For 7 crystals of space group P3m1 that contain sulfur, the table gives the band gap, lattice parameter a, Young's modulus and maximum zone-centre phonon frequency without LO shift as PBEsol calculations in VASP yield them.

<table>
<tr><th>crystal</th><th>band gap (eV)</th><th>a (Å)</th><th>Young's modulus (GPa)</th><th>max. phonon at Γ, no LO shift (cm⁻¹)</th></tr>
<tr><td>Cd3HgTe2S2</td><td>0.0</td><td>4.3605</td><td>38.17</td><td>273.74</td></tr>
<tr><td>Cd3HgSe2S2</td><td>0.2</td><td>4.2260</td><td>43.61</td><td>284.05</td></tr>
<tr><td>MgHg2Te2S</td><td>0.0</td><td>4.4516</td><td>35.41</td><td>346.45</td></tr>
<tr><td>SrHfS3</td><td>1.2</td><td>4.3658</td><td>64.37</td><td>356.59</td></tr>
<tr><td>CaHfS3</td><td>1.1</td><td>4.2998</td><td>63.19</td><td>366.87</td></tr>
<tr><td>BaHfS3</td><td>1.4</td><td>4.4329</td><td>60.80</td><td>366.94</td></tr>
<tr><td>MgZn2HgS4</td><td>1.0</td><td>3.9135</td><td>59.20</td><td>380.70</td></tr>
</table>

MgHg2Te2S has the lowest Young's modulus of the set and SrHfS3 the highest, with 35.41 GPa and 64.37 GPa. As a rule, the crystals with the higher Young's modulus also show the larger band gap. Compare SrHfS3 with BaHfS3: the Young's modulus of SrHfS3, 64.37 GPa, exceeds that of BaHfS3, 60.80 GPa, yet the band gap of SrHfS3, 1.2 eV, is smaller than the 1.4 eV of BaHfS3. Averaged over the 4 crystals that contain mercury, the Young's modulus comes to 44.10 GPa, compared with 62.79 GPa for the rest. Replacing one element by the next in its group moves the Young's modulus up at some steps and down at others: CaHfS3 63.19 GPa, SrHfS3 64.37 GPa, BaHfS3 60.80 GPa.